Point defects in crystals that contain zirconium: outward shift of the neighbours and gap between filled and empty levels

I calculated the outward shift of the neighbours and gap between filled and empty levels of 12 point defects in crystals that contain zirconium with PBE, using Quantum ESPRESSO, and the values are collected in the table below.

| crystal | crystal structure | defect | mean outward shift of neighbours (Å) | gap between filled and empty levels (eV) |
|---|---|---|---|---|
| ZrHfGe2O8 | I-4 | O vacancy (site 2 of 2), cell of 23 atoms | -0.318 | 2.634 |
| Zr3PtS8 | R-3m | Pt-on-Zr antisite, cell of 24 atoms | -0.144 | 0.556 |
| ZrHfTiSe6 | – | Zr vacancy, sheet, cell of 35 atoms | -0.061 | 0.000 |
| ZrHfPb2O6 | R3m | O vacancy (3-fold site), cell of 29 atoms | -0.018 | 0.721 |
| ZrO2 | P2_1/c | O vacancy (3-fold site), cell of 23 atoms | 0.000 | 0.646 |
| ZrTiPt2Sn2 | R3m | Pt-on-Zr antisite, cell of 24 atoms | 0.017 | 0.000 |
| Zr3Ge3N8 | R3 | N vacancy (next to 3 Ge), cell of 27 atoms | 0.067 | 0.000 |
| Zr2HfGeS8 | P-42m | S vacancy (3-fold site), cell of 23 atoms | 0.093 | 0.914 |
| Sr5ZrTi4O15 | R-3m | Ti vacancy (site 2 of 2), cell of 24 atoms | 0.121 | 0.000 |
| Ba2ZrO4 | I4/mmm | Zr vacancy, cell of 34 atoms | 0.174 | 0.000 |
| ZrSO | P4/nmm | Zr vacancy, cell of 23 atoms | 0.174 | 0.000 |
| ZrTiO4 | I-4m2 | Ti vacancy, cell of 29 atoms | 0.201 | 1.367 |

The spread in outward shift of the neighbours is set by the Ti vacancy in ZrTiO4, at 0.201 Å, and the O vacancy in ZrHfGe2O8, at -0.318 Å. Outward shift of the neighbours and gap between filled and empty levels don't seem to be connected here in any obvious way. For the 4 crystals that contain hafnium I get a mean outward shift of the neighbours of -0.076 Å, against 0.076 Å for all the others.